Crystals that contain rhenium: mean nearest-neighbour distance, Poisson's ratio, bulk modulus and elastic constant C44

For 9 crystals that contain rhenium I ran PET-OMat-S calculations in UPET. The table gives the resulting mean nearest-neighbour distance, Poisson's ratio, bulk modulus and elastic constant C44.

```
crystal,structure,mean nearest-neighbour distance (Å),Poisson's ratio,bulk modulus (GPa),C44 (GPa)
ReTeS,F-43m,2.5090,0.25,72.2,50.54
Ta2ReMoP4,P3m1,2.4811,0.26,210.5,169.78
TaRe2,I4/mmm,2.7409,0.30,289.8,144.90
Al2Re,P6_3/mmc,2.5476,0.31,127.7,168.37
TiTaRe2,P4mm,2.7275,0.31,241.7,110.89
TaRe2,CdI2 type,2.7246,0.31,284.6,122.95
FeRe3Si4,R3,2.3782,0.32,225.6,90.83
V2ReW,Heusler,2.6492,0.33,260.1,84.52
GaCuRe2,P4/mmm,2.6033,0.37,229.2,152.21
```

Of all entries, TaRe2 (I4/mmm) has the highest bulk modulus (289.8 GPa) and ReTeS the lowest (72.2 GPa). Where the mean nearest-neighbour distance is larger, the bulk modulus is mostly higher as well.

Compare ReTeS and FeRe3Si4. The mean nearest-neighbour distance of ReTeS is larger (2.5090 Å against 2.3782 Å), but its bulk modulus, 72.2 GPa, is lower than that of FeRe3Si4, 225.6 GPa. Crystals that contain tantalum (4 of them) show a mean bulk modulus of 256.6 GPa. The others show 183.0 GPa.